This table holds 6 gold-doped crystals that contain oxygen. Each row gives the gap between filled and empty levels, distance to the site's neighbours and change in volume per atom, calculated with PBE in the unnamed plane-wave code.

```
crystal     crystal structure                      defect  gap between filled and empty levels (eV)  mean distance to neighbours (Å)  change in volume (%)
Ti2MnNiO6                  R3  Au-doped, cell of 40 atoms                                     0.000                           2.5219                  1.91
MgHfSi2O7                  C2  Au-doped, cell of 44 atoms                                     0.653                           2.4453                  2.13
MgZn2O3                  P3m1  Au-doped, cell of 36 atoms                                     0.000                           2.2622                  1.78
MgRh2O4                spinel  Au-doped, cell of 56 atoms                                     0.000                           2.2255                  1.34
Zn2Al3InO8                 Cm  Au-doped, cell of 28 atoms                                     0.238                           2.2222                  2.03
ZrTi2Pb3O9               P4mm  Au-doped, cell of 30 atoms                                     0.210                           2.1710                  2.66
```

Crystals with a larger change in volume per atom mostly have a larger gap between filled and empty levels as well. An exception is Au-doped ZrTi2Pb3O9 against Au-doped MgHfSi2O7. Its change in volume per atom is larger (2.66 % against 2.13 %), yet its gap between filled and empty levels is smaller (0.210 eV against 0.653 eV).